# Calculated longitudinal speed of sound, elastic constant C12 and elastic constant C33 for crystals that contain oxygen

Listed here are the longitudinal speed of sound, elastic constant C12 and elastic constant C33 of 12 crystals that contain oxygen. All values were obtained from MACE-MPA-0 calculations run in MACE 0.3.16.

```
crystal     structure  longitudinal speed of sound (km/s)  C12 (GPa)  C33 (GPa)
TiO2           rutile                                9.02        167     436.86
TiSiO4          P-3m1                                8.82         83     218.86
LiAgB2O4          I-4                                7.70        107     243.55
Zr2NbO6         P-3m1                                7.69        162     310.41
LaSc3O6            R3                                6.87        125     167.49
Ba3ZrSn2O9     P4/mmm                                6.14         76     259.25
Sr3Ta2SnO9     P4/mmm                                5.74         65     271.70
ThGeO4       I4_1/amd                                5.64         58     331.60
SnSb2O6         P-31m                                5.00        102      97.35
BeSeO4            I-4                                4.84        −12      70.93
TiGe2SnO6         R3m                                4.76        101     101.42
SrAu2SnO4       P-3m1                                3.24         34     175.90
```

Of all entries, TiO2 has the highest longitudinal speed of sound, at 9.02 km/s, while SrAu2SnO4 has the lowest longitudinal speed of sound, at 3.24 km/s. On the whole, elastic constant C12 increases along with longitudinal speed of sound: where the longitudinal speed of sound is higher, the elastic constant C12 is usually higher too.

Exceptions exist, such as TiSiO4 compared with LaSc3O6. The longitudinal speed of sound of TiSiO4 (8.82 km/s) is higher than that of LaSc3O6 (6.87 km/s), but its elastic constant C12 (83 GPa) is lower than 125 GPa. This is also observed for Ba3ZrSn2O9 and SnSb2O6. Here, Ba3ZrSn2O9 is found to have the higher longitudinal speed of sound of the two (6.14 km/s, against 5.00 km/s for SnSb2O6), but an elastic constant C12 of 76 GPa, which is lower than the 102 GPa of SnSb2O6. The mean longitudinal speed of sound is 4.98 km/s for the 5 crystals that contain tin and 7.23 km/s for all others in the table.